Each of the 9 crystals with the zinc-blende structure in the table was calculated with PBE+D3(BJ) in VASP, and the columns give the transverse speed of sound and minimum direct gap that came out.

```json
[
  {"crystal": "BP", "transverse speed of sound (km/s)": 7.467, "minimum direct gap (eV)": 3.43},
  {"crystal": "AlP", "transverse speed of sound (km/s)": 4.461, "minimum direct gap (eV)": 3.35},
  {"crystal": "GaN", "transverse speed of sound (km/s)": 4.152, "minimum direct gap (eV)": 1.68},
  {"crystal": "GaP", "transverse speed of sound (km/s)": 3.574, "minimum direct gap (eV)": 1.85},
  {"crystal": "AlSb", "transverse speed of sound (km/s)": 2.629, "minimum direct gap (eV)": 1.54},
  {"crystal": "CdS", "transverse speed of sound (km/s)": 1.821, "minimum direct gap (eV)": 1.12},
  {"crystal": "MgTe", "transverse speed of sound (km/s)": 1.740, "minimum direct gap (eV)": 2.52},
  {"crystal": "CdSe", "transverse speed of sound (km/s)": 1.568, "minimum direct gap (eV)": 0.57},
  {"crystal": "CdTe", "transverse speed of sound (km/s)": 1.472, "minimum direct gap (eV)": 0.71}
]
```

In the transverse speed of sound column the two ends are BP and CdTe: BP has the highest transverse speed of sound with 7.467 km/s, and CdTe the lowest transverse speed of sound with 1.472 km/s. A higher transverse speed of sound is usually found in the crystals with a larger minimum direct gap, although not in every case. An example that breaks the trend is MgTe, which has a larger minimum direct gap than GaN (2.52 eV and 1.68 eV) but a transverse speed of sound that is lower (1.740 km/s and 4.152 km/s). Along the series CdS 1.821 km/s, CdSe 1.568 km/s, CdTe 1.472 km/s, only one element changes, moving down a group of the periodic table, and the transverse speed of sound falls at each step.